Crystals of space group Pm: calculated band gaps

For 12 crystals of space group Pm, the band gaps were calculated with PBEsol, using CP2K 2026.2. The results are given in the table below. Prior to the calculations, each crystal structure had been relaxed with LDA. The column of mean atomic mass requires no calculation, as it is determined by the formula.

| crystal | mean atomic mass (u) | band gap (eV) |
|---|---|---|
| KNaH4N2 | 11.77 | 2.007 |
| RbKH4N2 | 19.58 | 2.211 |
| Si2GeN4 | 26.40 | 3.945 |
| Ni4Si3Ge | 48.96 | 0.000 |
| TaNbO5 | 50.55 | 2.029 |
| Ti5Nb3 | 64.76 | 0.000 |
| Zn8Cd2TeSe4S5 | 67.58 | 0.869 |
| Zn8Cd2Te3Se4S3 | 77.14 | 0.561 |
| Nb2W3C2N3 | 80.34 | 0.000 |
| Zn8Cd2Te5Se4S | 86.69 | 0.413 |
| Zr5Nb3 | 91.85 | 0.000 |
| Hf5Nb3 | 146.40 | 0.000 |

The 4 crystals that contain nitrogen have a mean band gap of 2.041 eV, while the others have a mean of 0.484 eV. In most cases, the crystals with a larger band gap are those with a lower mean atomic mass. One exception concerns Zn8Cd2Te3Se4S3 and Ni4Si3Ge. The band gap is larger for Zn8Cd2Te3Se4S3 (0.561 eV) than for Ni4Si3Ge (0.000 eV), while the mean atomic mass of Zn8Cd2Te3Se4S3, at 77.14 u, is higher than that of Ni4Si3Ge, at 48.96 u. As a rule, the band gaps obtained with PBEsol fall below the measured values. These calculations say nothing about whether each crystal can be made. Some of them exist only on paper.